Data set of crystals of four elements: maximum atomic spin moments

For 12 crystals of four elements we calculated the maximum atomic spin moments with r2SCAN, using VASP, and collected the results in the table below. All crystal structures were first relaxed with PBE+U, and the calculations were then done on those structures. The mean atomic mass in the table is not a result of the calculations. It follows directly from the formula.

```
crystal      structure  mean atomic mass (u)  max. spin moment of an atom (μB)
LiVNiO4           Imma                  25.8                              1.64
Rb2V4Ni2O13       C2/m                  33.3                              1.65
ZnNi2P2O8         Fddd                  28.7                              1.69
RbNb2NiO7       Pmc2_1                  40.2                              1.81
Rb3V2NiO8        P-3m1                  38.9                              1.90
Mg3VRhO6          R-3c                  29.3                              1.91
Na4CoSbO5         Cmcm                  32.1                              2.70
Ba2AlCoO5         Imma                  49.0                              2.70
Na4VCr3O8         C2/m                  26.7                              2.87
LiMnCO4           Pnma                  19.7                              3.74
Ba3MnRh2O9    P6_3/mmc                  54.4                              3.94
K3LiMn2F8        P-3m1                  27.6                              4.52
```

Of the crystals listed, K3LiMn2F8 has the largest maximum atomic spin moment (4.52 μB) and LiVNiO4 the smallest (1.64 μB). Within this set, there is no clear link between maximum atomic spin moment and mean atomic mass. The mean maximum atomic spin moment is 4.07 μB among the 3 crystals that contain manganese and 2.10 μB among the others.